For 7 films that contain selenium, the mean nearest-neighbour distance and minimum direct gap were calculated with PW91 using SIESTA 5.4.2, and the results are collected in the following table.

```
crystal             crystal structure                     film  mean nearest-neighbour distance (Å)  minimum direct gap (eV)
CdHgTeSe(11-20)                   R3m                    9.1 Å                                2.706                    1.126
Cd2SeS(11-20)                    R-3m                    8.0 Å                                2.603                    0.285
Lu2Sc2SeO5(001)                     –  12 Å, Se at the surface                                2.191                    0.436
MgZnSe2(11-20)                      –   8 Å, Se at the surface                                2.483                    2.324
Mg2TeSe(11-20)                      –   9 Å, Se at the surface                                2.622                    2.711
Mg2Zn2TeSe3(11-20)                  –   8 Å, Te at the surface                                2.503                    2.200
MgSe(11-20)                  wurtzite                    4.2 Å                                2.545                    3.370
```

Of the crystals listed, MgSe(11-20) has the largest minimum direct gap (3.370 eV), while the smallest minimum direct gap belongs to Cd2SeS(11-20) (0.285 eV). Comparing the mean nearest-neighbour distance with the minimum direct gap across the table reveals no clear trend. Cd2SeS(11-20) and Mg2TeSe(11-20) have almost the same mean nearest-neighbour distance, 2.603 Å and 2.622 Å, yet their values of the minimum direct gap differ clearly, at 0.285 eV and 2.711 eV.